The table lists density of states near the Fermi level and net spin moment per atom for 8 crystals of two elements. All values are calculated with LDA in SIESTA.

| crystal | DOS within 0.2 eV of the Fermi level (states/eV per atom) | net moment per atom (μB) |
|---|---|---|
| TiCo (CsCl type) | 1.3 | 0.00 |
| ZrCo (CsCl type) | 1.1 | 0.00 |
| TaCo2 (cubic Laves) | 1.5 | 0.00 |
| TiAu (CsCl type) | 1.7 | 0.00 |
| FeSi (P6_3/mmc) | 1.3 | 0.47 |
| CrS2 (I-42d) | 0.7 | 0.58 |
| Fe2B (I4/mcm) | 1.0 | 0.83 |
| MnGa (P4/mmm) | 0.5 | 1.15 |

For the 3 crystals that contain cobalt, the mean net spin moment per atom is 0.00 μB, compared with 0.61 μB for the rest. On the whole, the higher the density of states near the Fermi level, the smaller the net spin moment per atom. For FeSi the density of states near the Fermi level is higher than for ZrCo (1.3 states/eV per atom, 1.1 states/eV per atom), but the net spin moment per atom is larger (0.47 μB, 0.00 μB).